I calculated the elastic constant C11, density and shear modulus of 8 crystals of space group I4/mmm with PET-OMAD-S, using UPET, and collect the results in the table below.

```
crystal,C11 (GPa),density (g/cm³),shear modulus (GPa)
HfTi2N3,462.03,8.654,153.8
Sc3AlN4,406.14,4.298,163.1
Sc3GaN4,373.36,5.021,146.7
Sc3InN4,356.99,5.514,133.1
SrRh2P2,181.47,6.591,36.6
Al4Ag3,143.91,6.299,33.4
La3TeS2,82.83,6.145,16.1
NaLi2Ga2,60.91,2.846,14.4
```

I find the highest elastic constant C11 for HfTi2N3 (462.03 GPa) and the lowest elastic constant C11 for NaLi2Ga2 (60.91 GPa). The elastic constant C11 and the shear modulus broadly go together in this table. A higher elastic constant C11 usually comes with a higher shear modulus. The trend breaks down for HfTi2N3 relative to Sc3AlN4. Its elastic constant C11 is higher, at 462.03 GPa against 406.14 GPa, but its shear modulus is lower, at 153.8 GPa against 163.1 GPa.